Mean nearest-neighbour distance, effective electron mass, formation energy and density of crystals of four elements

For 11 crystals of four elements we calculated the mean nearest-neighbour distance, effective electron mass, formation energy and density with PBE, using VASP 6.6.1. The results are collected in the table below.

\begin{tabular}{lrrrrr}
\hline
crystal & structure & mean nearest-neighbour distance (Å) & electron mass (mₑ) & formation energy (eV/atom) & density (g/cm³) \\
\hline
RbK3Se2Br12 & P-4m2 & 2.86 & 0.402 & -0.9955 & 3.54 \\
Na2CuBr2Cl & P3m1 & 2.78 & 0.309 & -1.1643 & 3.60 \\
HfSiGe2O8 & C2 & 1.72 & 0.612 & -2.3146 & 3.69 \\
Mg2Cd2TeS3 & P3m1 & 2.54 & 0.143 & -0.9283 & 3.85 \\
BaSi3GeO9 & P-6c2 & 1.73 & 0.513 & -2.6354 & 3.90 \\
Cs2SrZnBr6 & I4/m & 2.93 & 0.347 & -1.6887 & 4.08 \\
Cs3SbAsI9 & P3m1 & 3.19 & 0.307 & -0.9922 & 4.34 \\
Ba2SrTi3O9 & P3m1 & 2.06 & 1.307 & -3.1134 & 5.48 \\
Ca2HfSnO6 & P4mm & 2.11 & 0.431 & -2.7293 & 5.67 \\
BaSrZr2O6 & Pmn2\_1 & 2.22 & 0.630 & -3.2950 & 5.68 \\
Ge3SnTe2Se2 & Pm & 2.77 & 0.254 & -0.1952 & 5.72 \\
\hline
\end{tabular}

Sorting by effective electron mass and by formation energy gives broadly opposite orders, since crystals with a larger effective electron mass tend to have a lower formation energy. A counterexample: HfSiGe2O8 (effective electron mass 0.612 mₑ, formation energy -2.3146 eV/atom) and Ca2HfSnO6 (effective electron mass 0.431 mₑ, formation energy -2.7293 eV/atom). The effective electron mass of HfSiGe2O8 is larger, yet its formation energy is higher. Group the rows into the 5 crystals that contain oxygen and the rest. The first group has a mean formation energy of -2.8175 eV/atom, the second a mean of -0.9940 eV/atom. Of the crystals listed, Ge3SnTe2Se2 has the highest formation energy (-0.1952 eV/atom) and BaSrZr2O6 has the lowest formation energy (-3.2950 eV/atom).